A table of computed formation energy and density of states near the Fermi level for crystals of space group P4/mmm

Using r2SCAN in GPAW, we computed the formation energy and density of states near the Fermi level of 15 crystals of space group P4/mmm. The table summarizes these results.

| crystal | formation energy (eV/atom) | DOS within 0.2 eV of the Fermi level (states/eV per atom) |
|---|---|---|
| HfNbRu2Mo4 | 0.0866 | 1.0 |
| InAgRe2 | 0.8676 | 1.0 |
| Nb6PtRh | -0.1827 | 0.9 |
| Mg4PbAs2P2 | -0.3450 | 0.6 |
| ZrTaSi2 | -0.3924 | 0.5 |
| CdSb | 0.1270 | 0.4 |
| Al4CuRh | -0.3879 | 0.4 |
| CuPt2W | -0.2551 | 0.4 |
| GaInS2 | -0.5049 | 0.3 |
| KWN2F | -0.9569 | 0.3 |
| CuAg | 0.1162 | 0.3 |
| NiIrSi4 | -0.4563 | 0.2 |
| Rb2GaTlCl6 | -1.5177 | 0.2 |
| BaAl2SnO6 | -2.3979 | 0.1 |
| Ca2YPC | -0.5864 | 0.1 |

The formation energy reaches its maximum of 0.8676 eV/atom for InAgRe2. Its minimum, -2.3979 eV/atom, belongs to BaAl2SnO6. In most cases, the crystals with a higher formation energy also have a higher density of states near the Fermi level. An exception appears for CuAg and ZrTaSi2. Their formation energies are 0.1162 eV/atom and -0.3924 eV/atom, so the formation energy of CuAg is higher. Their densities of states near the Fermi level are 0.3 states/eV per atom and 0.5 states/eV per atom, so the density of states near the Fermi level of CuAg is lower. The trend likewise fails for CdSb and Nb6PtRh. With 0.1270 eV/atom against -0.1827 eV/atom, CdSb has the higher formation energy. The density of states near the Fermi level of CdSb (0.4 states/eV per atom) is still lower than that of Nb6PtRh (0.9 states/eV per atom).